**Crystals that contain tungsten: Young's modulus, bulk modulus and minimum optical phonon frequency**

This section reports the Young's modulus, bulk modulus and minimum optical phonon frequency of 6 crystals that contain tungsten. The values were computed at the PET-OMat-S level using UPET.

| crystal | structure | Young's modulus (GPa) | bulk modulus (GPa) | min. optical phonon at Γ (cm⁻¹) |
|---|---|---|---|---|
| W3MoSi8 | C2/m | 381 | 211.7 | 136.9 |
| Pt2WMo | P4/mmm | 354 | 270.2 | 88.3 |
| Zr2WMo3N6 | P3m1 | 474 | 293.4 | 81.6 |
| Cu2PtWO6 | R-3 | 187 | 186.9 | 80.9 |
| Ti2TaNbW4 | P2/m | 147 | 206.1 | 75.2 |
| Cu3W4 | Fmm2 | 168 | 210.8 | 22.9 |

The minimum optical phonon frequency ranges from 22.9 cm⁻¹ for Cu3W4 to 136.9 cm⁻¹ for W3MoSi8. A higher Young's modulus usually goes together with a higher minimum optical phonon frequency in this table. The tendency does not hold for Zr2WMo3N6 and W3MoSi8: Zr2WMo3N6 has the higher Young's modulus, 474 GPa against 381 GPa, but a lower minimum optical phonon frequency, 81.6 cm⁻¹ against 136.9 cm⁻¹.